## Density of states near the Fermi level and maximum atomic spin moment across films that contain cobalt

What this table holds is the density of states near the Fermi level and maximum atomic spin moment of 10 films that contain cobalt. None of it is measured: every value comes from RPBE calculations run in GPAW 26.7.0. The geometries used here come from an earlier relaxation with PBEsol.

\begin{tabular}{lrrrr}
\hline
crystal & crystal structure & film & DOS within 0.2 eV of the Fermi level (states/eV per atom) & max. spin moment of an atom (μB) \\
\hline
Co3B2C(010) & – & 11 Å, C at the surface & 0.6 & 0.35 \\
MnFeCo2B4(010) & – & 8 Å, Mn at the surface & 0.7 & 2.83 \\
CoCu2(100) & C2/m & 6.1 Å & 1.0 & 1.55 \\
CoAg(11-20) & – & 8 Å, Ag at the surface & 1.0 & 1.79 \\
FeCoPt(100) & Imm2 & 6.6 Å & 1.0 & 2.96 \\
CoCu(11-20) & WC type & 9.9 Å & 1.0 & 1.82 \\
ZnCo2Sn(110) & P4/mmm & 4.3 Å & 1.3 & 1.36 \\
CoW(11-20) & WC type & 6.7 Å & 1.4 & 0.97 \\
CoIr2(0001) & CdI2 type & 6.4 Å & 1.6 & 1.87 \\
Co6Ru(100) & C2/m & 3.9 Å & 1.6 & 1.80 \\
\hline
\end{tabular}

Sorting by density of states near the Fermi level leaves the maximum atomic spin moments scattered, so for this set there is no clear link between them.